# Band gap, effective hole mass, volume per atom and density of crystals that contain zinc

Table 1 lists the band gap, effective hole mass, volume per atom and density of 12 crystals that contain zinc. I calculated all values with optB88-vdW in SIESTA.

```
crystal,structure,band gap (eV),hole mass (mₑ),volume per atom (Å³),density (g/cm³)
Zn5SeS4,I-4m2,1.8,0.37,21.094,4.205
ZnSiN2,Pna2_1,3.6,1.21,10.550,4.780
SrZnSO,Cmcm,2.2,0.62,17.971,4.645
Zn2CdSe2S,I-4m2,1.1,0.24,23.716,5.055
Zn3SeS2,P3m1,1.4,0.39,21.534,4.360
MgZnO2,P-6m2,1.3,1.03,11.531,4.381
ZnCd3S4,Cm,1.2,0.35,24.596,4.480
ZnS,P6_3mc,2.1,0.40,20.461,3.954
Zn2CdSnO4,Pm,1.2,1.40,13.927,6.347
Zn2SiO4,Cmmm,1.8,2.09,9.958,5.308
Zn2HgSe2S,I-4m2,0.5,0.15,23.781,6.067
MgZnO2,P-4m2,2.1,0.80,12.249,4.124
```

The calculated effective hole mass is smallest for Zn2HgSe2S, with 0.15 mₑ, and largest for Zn2SiO4, with 2.09 mₑ. Crystals with a larger effective hole mass tend to have a smaller volume per atom, although the trend is not strict. An exception is Zn2CdSnO4: its effective hole mass of 1.40 mₑ is larger than that of MgZnO2 (P-6m2) (1.03 mₑ), but its volume per atom is larger, 13.927 Å³ compared with 11.531 Å³. Of the crystals in the table, 7 contain sulfur. Their effective hole mass averages 0.36 mₑ, against 1.31 mₑ for all others.